## Memo on Fermi velocity, mean nearest-neighbour distance and degree of spin polarisation near the Fermi level of crystals of space group I4/mmm

For 7 crystals of space group I4/mmm I calculated the Fermi velocity, mean nearest-neighbour distance and degree of spin polarisation near the Fermi level with PBEsol in VASP. The results are in the table that follows.

\begin{tabular}{lrrr}
\hline
crystal & mean Fermi velocity (×10⁵ m/s) & mean nearest-neighbour distance (Å) & degree of spin polarisation (\%) \\
\hline
CoCu3 & 1.9 & 2.4943 & 74.34 \\
Mn3Ga & 2.8 & 2.5404 & 49.97 \\
Mn3Zn & 3.0 & 2.5393 & 34.65 \\
Fe2Pd & 3.5 & 2.5767 & 59.73 \\
RuGe2 & 3.8 & 2.6429 & 19.86 \\
Co2Pd & 3.8 & 2.4568 & 61.32 \\
FePt2 & 5.0 & 2.6236 & 19.89 \\
\hline
\end{tabular}

CoCu3 has the highest degree of spin polarisation near the Fermi level in the table, at 74.34 %, and RuGe2 the lowest degree of spin polarisation near the Fermi level, at 19.86 %. Sorting the table by mean nearest-neighbour distance puts most crystals in roughly the reverse order by degree of spin polarisation near the Fermi level, so a larger mean nearest-neighbour distance usually means a lower degree of spin polarisation near the Fermi level. Not every crystal fits. Compared with Mn3Zn, Fe2Pd has a larger mean nearest-neighbour distance (2.5767 Å versus 2.5393 Å) but a higher degree of spin polarisation near the Fermi level (59.73 % versus 34.65 %).